We consider 8 point defects in crystals that contain zinc. Their outward shift of the neighbours, gap between filled and empty levels and defect formation energy, given in the table, are results of PBE calculations carried out in VASP.

```
crystal     crystal structure                                             defect  mean outward shift of neighbours (Å)  gap between filled and empty levels (eV)  defect formation energy (eV)
MgZnO2                    R3m                       Zn vacancy, cell of 27 atoms                                  0.24                                      0.00                         5.621
Mg2Zn5O7                  R3m         Zn vacancy (site 3 of 5), cell of 41 atoms                                  0.24                                      0.00                         5.334
Zn2HgSn3P6              P-4m2                Hg-on-Zn antisite, cell of 24 atoms                                  0.14                                      0.00                         1.040
MgZnGe2O6                  R3  Mg-on-Ge antisite (site 2 of 2), cell of 40 atoms                                  0.12                                      0.03                         2.003
MgZnH4O4                    –   H vacancy (site 1 of 2), sheet, cell of 19 atoms                                  0.07                                      0.00                         2.726
MgZn5O6                    Cm  Mg-on-Zn antisite (site 5 of 5), cell of 24 atoms                                 -0.02                                      1.26                        -2.478
Zn5CdS6                  P3m1          S vacancy (site 3 of 6), cell of 35 atoms                                 -0.11                                      1.42                         3.107
ZnCd4TeSe4                R3m         Se vacancy (site 3 of 4), cell of 29 atoms                                 -0.30                                      0.25                         2.671
```

The outward shift of the neighbours and the gap between filled and empty levels tend to move in opposite directions: where the outward shift of the neighbours is larger, the gap between filled and empty levels is mostly smaller. The tendency does not hold in every case. Compare the Mg-on-Ge antisite in MgZnGe2O6 and the H vacancy in MgZnH4O4: the former has the larger outward shift of the neighbours (0.12 Å against 0.07 Å), but its gap between filled and empty levels is larger (0.03 eV against 0.00 eV).